Densities of states near the Fermi level for a set of crystals of three elements

The densities of states near the Fermi level of 10 crystals of three elements were calculated with VASP at the r2SCAN level and are collected in the table. The geometries used here come from an earlier relaxation with LDA. The mean atomic mass follows from the formula alone and needs no calculation.

| crystal | DOS within 0.2 eV of the Fermi level (states/eV per atom) | mean atomic mass (u) |
|---|---|---|
| AlCo2Pb2 (P-3m1) | 0.8 | 111.85 |
| InCoCu (P3m1) | 0.7 | 79.10 |
| BaFe2S4 (I4/m) | 0.6 | 53.89 |
| Hg5Te2S3 (I4/mmm) | 0.4 | 135.43 |
| TiTaAl4 (Amm2) | 0.4 | 56.12 |
| TiNbSi4 (Amm2) | 0.4 | 42.19 |
| Tl2PdSi2 (P-3m1) | 0.3 | 114.27 |
| WMoO5 (Amm2) | 0.3 | 51.40 |
| PdPtSi2 (Pmn2_1) | 0.2 | 89.42 |
| WSiGe (Cm) | 0.1 | 94.85 |

We see no obvious link between mean atomic mass and density of states near the Fermi level in this set. AlCo2Pb2 has the highest density of states near the Fermi level in the table (0.8 states/eV per atom), and WSiGe the lowest density of states near the Fermi level (0.1 states/eV per atom).